The following table contains calculated values of lattice parameter c, formation energy, density and mean nearest-neighbour distance for 10 crystals of space group P31m. The calculations were carried out in CP2K with PBE+D3(BJ).

| crystal | c (Å) | formation energy (eV/atom) | density (g/cm³) | mean nearest-neighbour distance (Å) |
|---|---|---|---|---|
| Si5GeC6 | 5.086 | -0.204 | 3.74 | 1.89 |
| Si5SnC6 | 5.168 | -0.099 | 4.13 | 1.90 |
| Si5PbC6 | 5.214 | 0.032 | 5.11 | 1.91 |
| AlGa2In3As3P3 | 6.783 | -0.238 | 4.71 | 2.48 |
| Al3Ga3Sb3AsP2 | 6.797 | -0.236 | 4.41 | 2.47 |
| Al3Ga3Sb3As2P | 6.845 | -0.226 | 4.56 | 2.48 |
| Cd6Te3SeS2 | 7.239 | -0.541 | 5.44 | 2.64 |
| Cd3Te2S | 7.317 | -0.533 | 5.50 | 2.66 |
| Hg6Te3SeS2 | 7.327 | -0.170 | 7.62 | 2.66 |
| Cd3Te2Se | 7.418 | -0.499 | 5.66 | 2.73 |

A larger mean nearest-neighbour distance mostly goes with a larger lattice parameter c in this table, but not in every case. An exception to this tendency is formed by AlGa2In3As3P3 and Al3Ga3Sb3AsP2. The mean nearest-neighbour distance of AlGa2In3As3P3 is larger (2.48 Å against 2.47 Å), yet its lattice parameter c (6.783 Å) is smaller than that of Al3Ga3Sb3AsP2 (6.797 Å). Of all crystals in the table, Cd3Te2Se has the largest lattice parameter c, 7.418 Å, while Si5GeC6 has the smallest lattice parameter c, 5.086 Å. The table can be split into the 3 crystals that contain carbon and the rest. The mean lattice parameter c is 5.156 Å for the first group and 7.104 Å for the second.